Table of elastic constant C33 and refractive index for a set of crystals of space group P-3m1

Calculations with PBEsol in VASP have now been completed for 10 crystals of space group P-3m1, and the table presents the resulting elastic constant C33 and refractive index.

| crystal | C33 (GPa) | long-wavelength refractive index |
|---|---|---|
| La2S3 | 56.30 | 2.70 |
| CaMg2Sb2 | 69.21 | 3.28 |
| Y2S3 | 84.72 | 2.73 |
| SrMg2As2 | 89.37 | 2.99 |
| LiGaS2 | 98.95 | 2.73 |
| LuYO3 | 193.50 | 2.11 |
| Ba3ZrSn2O9 | 276.10 | 2.16 |
| YbYAl2O6 | 289.48 | 1.95 |
| Th2ZrO6 | 312.38 | 2.29 |
| Ba3ZrTi2O9 | 317.75 | 2.45 |

Crystals with a higher elastic constant C33 tend to have a lower refractive index, although the relation is not strict. One departure from the trend concerns SrMg2As2 and La2S3. With an elastic constant C33 of 89.37 GPa, SrMg2As2 lies above La2S3 at 56.30 GPa, but its refractive index, 2.99, is higher than that of La2S3, 2.70. Among all entries, the refractive index is highest for CaMg2Sb2, with 3.28, and lowest for YbYAl2O6, with 1.95.

Whether every one of these crystals can be prepared is not shown by calculations of this kind, and some exist only on paper.